Here we summarize r2SCAN+D3(BJ) calculations in the unnamed code of the maximum zone-centre phonon frequency without LO shift, density, mean nearest-neighbour distance and minimum optical phonon frequency for 6 crystals that contain carbon.

| crystal | structure | max. phonon at Γ, no LO shift (cm⁻¹) | density (g/cm³) | mean nearest-neighbour distance (Å) | min. optical phonon at Γ (cm⁻¹) |
|---|---|---|---|---|---|
| H8C13 | P-1 | 3188.2 | 1.5 | 1.1574 | 41 |
| HgH3CSO3 | C2/c | 3178.1 | 4.4 | 1.3839 | 31 |
| H5C7 | P2_1 | 3212.6 | 1.3 | 1.1367 | 29 |
| H3C8N2O2 | P2_1 | 3267.5 | 1.7 | 1.2041 | 27 |
| H6Se4C13 | P-1 | 3236.6 | 2.5 | 1.3092 | 24 |
| AgCNO | Cmcm | 2182.1 | 4.2 | 1.4331 | 22 |

There is a tendency for the density and the mean nearest-neighbour distance to rise together, so a higher density usually comes with a larger mean nearest-neighbour distance. Compare HgH3CSO3 and AgCNO. The density is higher for HgH3CSO3 (4.4 g/cm³ against 4.2 g/cm³), but the mean nearest-neighbour distance of HgH3CSO3 is smaller (1.3839 Å against 1.4331 Å), contrary to the trend.